## Table of density, formation energy and volume per atom for crystals of space group Pm that contain arsenic

This table collects our PBEsol results for the density, formation energy and volume per atom of 9 crystals of space group Pm that contain arsenic. We run all calculations in the unnamed plane-wave code.

```
crystal         density (g/cm³)  formation energy (eV/atom)  volume per atom (Å³)
In6Sb3As2P                5.551                      −0.108                  30.8
Al3Ga4InSb4As4            4.970                      −0.191                  26.3
Al6Sb3As2P                3.856                      −0.257                  25.4
Ga6Sb3As2P                5.327                      −0.191                  25.1
Ga5Sb2AsP2                5.096                      −0.213                  23.8
Ga2AsP                    4.773                      −0.355                  21.3
Sc3B5As8                  4.994                      −0.214                  16.4
Sc3B5As7P                 4.744                      −0.235                  16.3
Ga2In2AsN3                6.407                      −0.041                  15.7
```

The volume per atom is largest for In6Sb3As2P, at 30.8 Å³, and smallest for Ga2In2AsN3, at 15.7 Å³. The volume per atom does not follow the formation energy in any clear way in this set. We split the table into the 5 crystals that contain antimony and the others. The mean volume per atom is 26.3 Å³ for the first group and 17.4 Å³ for the second.